## Calculated mean nearest-neighbour distance and formation energy of crystals of space group Pa-3

The table below lists the mean nearest-neighbour distance and formation energy of 18 crystals of space group Pa-3, calculated with PET-MAD-S 1.6 in UPET 0.3.1.

| crystal | mean nearest-neighbour distance (Å) | formation energy (eV/atom) |
|---|---|---|
| PdTe2 | 2.79 | −0.29 |
| OsS2 | 2.28 | −0.53 |
| OsTe2 | 2.67 | −0.14 |
| GaAs | 2.41 | −0.28 |
| PdAs2 | 2.46 | −0.34 |
| CdP2 | 2.27 | 0.16 |
| CdSe2 | 2.52 | −0.47 |
| RuSe2 | 2.49 | −0.53 |
| SrTe2 | 2.95 | −1.28 |
| PtSb2 | 2.70 | −0.52 |
| PtBi2 | 2.80 | −0.27 |
| PdS2 | 2.20 | −0.29 |
| MgF2 | 2.01 | −3.80 |
| PdSe2 | 2.46 | −0.29 |
| IrS2 | 2.36 | −0.44 |
| HgSe2 | 2.52 | −0.10 |
| HfS2 | 2.56 | −1.58 |
| PtAs2 | 2.44 | −0.59 |

CdP2 shows the highest formation energy in the set, 0.16 eV/atom, while the lowest formation energy, −3.80 eV/atom, is found for MgF2. No clear relation between formation energy and mean nearest-neighbour distance is apparent in this table.